### Results for selenium-doped crystals: change in volume per atom, substitution energy and density of states near the Fermi level

Calculated change in volume per atom, substitution energy and density of states near the Fermi level for 11 selenium-doped crystals are tabulated here. Method: HSE06, program: unnamed code.

| crystal | crystal structure | defect | change in volume (%) | substitution energy (eV) | DOS within 0.4 eV of the Fermi level (states/eV per atom) |
|---|---|---|---|---|---|
| In7Sb2As5 | C2/m | Se-doped, cell of 28 atoms | -0.95 | -1.47 | 0.39 |
| ZrTe | WC type | Se-doped, cell of 36 atoms | -0.88 | -0.66 | 0.14 |
| BaZnSnSb2 | Cmc2_1 | Se-doped, cell of 30 atoms | -0.82 | -0.56 | 0.14 |
| AuSnSb | P2_13 | Se-doped, cell of 24 atoms | -0.57 | -0.23 | 0.30 |
| GaTe | rock salt | Se-doped, cell of 32 atoms | -1.13 | -0.17 | 0.34 |
| Zr2S | CdI2 type | Se-doped, cell of 27 atoms | 0.96 | 0.96 | 0.33 |
| Ba2IrO4 | I4/mmm | Se-doped, cell of 35 atoms | 4.32 | 2.65 | 0.27 |
| Ti2InN | P6_3/mmc | Se-doped, cell of 32 atoms | 4.91 | 3.89 | 0.38 |
| Ti2AlN | P6_3/mmc | Se-doped, cell of 32 atoms | 4.48 | 5.04 | 0.34 |
| Ti2N | I4_1/amd | Se-doped, cell of 30 atoms | 5.09 | 5.07 | 0.34 |
| Nb4O5 | P4_2/nmc | Se-doped, cell of 36 atoms | 3.50 | 5.64 | 0.18 |

The 3 crystals that contain titanium have a mean density of states near the Fermi level of 0.35 states/eV per atom. The others average 0.26 states/eV per atom. In this set, the change in volume per atom does not follow the density of states near the Fermi level in any clear way.

All defects are taken as neutral. Energies refer to exchange of atoms with the pure elements.